Calculated change in volume per atom, distance to the site's neighbours, substitution energy and density of states near the Fermi level of point defects in crystals that contain sulfur

The table lists change in volume per atom, distance to the site's neighbours, substitution energy and density of states near the Fermi level for 13 point defects in crystals that contain sulfur, calculated with rev-vdW-DF2 in VASP.

| crystal | crystal structure | defect | change in volume (%) | mean distance to neighbours (Å) | substitution energy (eV) | DOS within 0.4 eV of the Fermi level (states/eV per atom) |
|---|---|---|---|---|---|---|
| HfVS4 | P-3m1 | Nb-doped, cell of 24 atoms | 1.901 | 2.476 | -0.78 | 0.37 |
| Pt3Se5S | P3m1 | In-doped, cell of 36 atoms | 1.302 | 2.675 | -0.27 | 0.23 |
| NbReW2S8 | Pmm2 | Mo-doped, cell of 24 atoms | -0.147 | 2.420 | -0.23 | 0.37 |
| ZrPtSe2S2 | P3m1 | Cl-doped, cell of 24 atoms | 0.479 | 2.681 | -0.20 | 0.21 |
| NbW3SeS7 | P3m1 | I-doped, cell of 48 atoms | 1.007 | 2.809 | 0.11 | 0.18 |
| TaWSeS3 | P3m1 | P-doped, cell of 36 atoms | -0.396 | 2.433 | 1.28 | 0.46 |
| NbWSe2S2 | P-6m2 | P-doped, cell of 24 atoms | -0.528 | 2.453 | 1.62 | 0.49 |
| TiPtSe2S2 | P-3m1 | P-doped, cell of 24 atoms | -1.505 | 2.481 | 1.64 | 0.30 |
| TiMoS4 | R3m | As-doped, cell of 24 atoms | 0.107 | 2.632 | 2.23 | 0.34 |
| NbWMo2S8 | Pmm2 | As-doped, cell of 24 atoms | 0.777 | 2.624 | 2.31 | 0.32 |
| TaMoSeS3 | P3m1 | Bi-doped, cell of 24 atoms | 2.504 | 3.048 | 2.37 | 0.30 |
| Pt3Te2Se2S2 | P3m1 | N-doped, cell of 36 atoms | -1.621 | 2.217 | 3.29 | 0.32 |
| TaWTeS3 | P3m1 | Sb-doped, cell of 24 atoms | 3.155 | 2.651 | 4.22 | 0.30 |

No crystal in the table exceeds P-doped NbWSe2S2 in density of states near the Fermi level (0.49 states/eV per atom), and none falls below I-doped NbW3SeS7 (0.18 states/eV per atom). On the whole, the density of states near the Fermi level is lower for crystals whose distance to the site's neighbours is larger. Not every pair fits. Although the distance to the site's neighbours of Nb-doped HfVS4 is larger than that of N-doped Pt3Te2Se2S2 (2.476 Å, 2.217 Å), its density of states near the Fermi level, 0.37 states/eV per atom, is higher than the 0.32 states/eV per atom of N-doped Pt3Te2Se2S2. The 4 crystals that contain platinum have a mean density of states near the Fermi level of 0.27 states/eV per atom, the others one of 0.35 states/eV per atom. Close in distance to the site's neighbours (2.453 Å, 2.481 Å), P-doped NbWSe2S2 and P-doped TiPtSe2S2 are clearly apart in density of states near the Fermi level (0.49 states/eV per atom, 0.30 states/eV per atom). Reference for defect energies: neutral defects, atoms exchanged with the pure elements.